# Calculated ionisation energy and minimum direct gap for films that contain phosphorus

For 8 films that contain phosphorus, we compute the ionisation energy and minimum direct gap with LDA, using GPAW, and collect the results in the table below. We first relax all structures with r2SCAN and then carry out the calculations on them.

```
crystal          crystal structure    film  ionisation energy (eV)  minimum direct gap (eV)
AlP(11-20)                wurtzite   3.9 Å                     6.1                     2.37
AlGaInP3(010)                   Cm   3.9 Å                     5.9                     2.04
Al2GaAsP2(010)                Imm2   3.9 Å                     5.8                     1.98
Ca2PI(11-20)                  R-3m   4.3 Å                     4.2                     1.55
Al2Ga2AsP3(010)                 Cm   9.8 Å                     5.6                     1.23
AlIn2AsP2(010)                  Cm  10.3 Å                     5.4                     1.19
Ga4InP5(010)                    Cm   5.8 Å                     5.6                     0.78
GaIn2AsP2(010)                  Cc  18.5 Å                     5.3                     0.78
```

Most crystals follow one pattern here: the larger the minimum direct gap, the higher the ionisation energy. Compared with Ga4InP5(010), Ca2PI(11-20) goes against the trend. It has a larger minimum direct gap, 1.55 eV instead of 0.78 eV, and still its ionisation energy of 4.2 eV is lower than the 5.6 eV of Ga4InP5(010).